**Surface energy, density of states near the Fermi level and net spin moment per atom of films with (001) faces**

Calculations with PBEsol in GPAW 26.7.0 gave the surface energy, density of states near the Fermi level and net spin moment per atom of 13 films with (001) faces shown in the table.

```
crystal        crystal structure    film  surface energy (J/m²)  DOS within 0.2 eV of the Fermi level (states/eV per atom)  net moment per atom (μB)
Ti3O5(001)                  Cmcm   9.9 Å                    1.1                                                       0.48                       0.0
VO2(001)                  rutile   5.6 Å                    1.2                                                       0.50                       0.3
MnS2(001)                   Pa-3  10.9 Å                    1.2                                                       0.78                       0.6
TiAu2(001)                I4/mmm   4.2 Å                    1.7                                                       1.26                       0.3
AlCo2Cu(001)                C2/c   4.1 Å                    1.8                                                       1.06                       0.6
CoCu3(001)                  C2/c   5.3 Å                    2.1                                                       0.94                       0.4
CoRuSi2(001)                P2_1   4.6 Å                    2.2                                                       0.73                       0.0
CoRh(001)                   P2/m  12.6 Å                    2.3                                                       1.54                       1.1
Al2CoPt(001)                P2_1   9.4 Å                    2.4                                                       0.64                       0.0
Co2Si(001)                  Pnma  10.5 Å                    2.6                                                       1.00                       0.3
FeRu(001)                  Fd-3m   3.7 Å                    3.0                                                       1.43                       1.4
Co(001)                      fcc  13.8 Å                    3.0                                                       1.16                       1.7
Co2NiCu2(001)               Immm  12.4 Å                    3.2                                                       1.22                       0.8
```

Net spin moment per atom and density of states near the Fermi level tend to rise together across the table. MnS2(001) departs from the tendency relative to TiAu2(001): net spin moment per atom 0.6 μB against 0.3 μB, density of states near the Fermi level 0.78 states/eV per atom against 1.26 states/eV per atom. Its density of states near the Fermi level is thus lower although its net spin moment per atom is larger.